These 16 crystals that contain silicon are listed with their mean nearest-neighbour distance and minimum direct gap, which we calculated with vdW-DF3-opt2 in Quantum ESPRESSO. No calculation is needed for the mean atomic mass, since the formula fixes it.

| crystal | structure | mean nearest-neighbour distance (Å) | minimum direct gap (eV) | mean atomic mass (u) |
|---|---|---|---|---|
| SiO2 | CdI2 type | 1.80 | 6.2 | 20 |
| Si3N4 | P6_3/m | 1.74 | 4.5 | 20 |
| ZrSi5N8 | I-4 | 1.77 | 3.4 | 25 |
| TiSiC2 | Pmc2_1 | 1.91 | 0.8 | 25 |
| Mg2Si | antifluorite | 2.74 | 1.9 | 26 |
| Si5SnN8 | I-4 | 1.76 | 3.3 | 27 |
| SiS2 | CdI2 type | 2.32 | 1.9 | 31 |
| HfSi5N8 | I-4 | 1.76 | 3.4 | 31 |
| Sr2SiO4 | I4/mmm | 2.03 | 4.6 | 38 |
| Si5Sn | I-4m2 | 2.42 | 0.3 | 43 |
| Cd2SiO4 | I4/mmm | 1.93 | 1.9 | 45 |
| ZnSiSbP | I2_12_12_1 | 2.40 | 0.4 | 62 |
| SiSe2 | CdI2 type | 2.48 | 1.1 | 62 |
| SiPb2O4 | I4/mmm | 2.04 | 2.1 | 72 |
| ZnSiSbAs | I2_12_12_1 | 2.48 | 0.3 | 73 |
| CdAg2SiTe4 | I-42m | 2.64 | 0.2 | 108 |

Minimum direct gap and mean nearest-neighbour distance roughly move against each other: where the minimum direct gap is larger, the mean nearest-neighbour distance is mostly smaller. Take Mg2Si and Si5Sn: the minimum direct gap is larger for Mg2Si (1.9 eV against 0.3 eV), but the mean nearest-neighbour distance is larger (2.74 Å against 2.42 Å). Down one group, SiO2 6.2 eV, SiS2 1.9 eV, SiSe2 1.1 eV, the minimum direct gap decreases each time.

Keep in mind that these calculations say nothing about whether each crystal can be made. Some are known only on paper.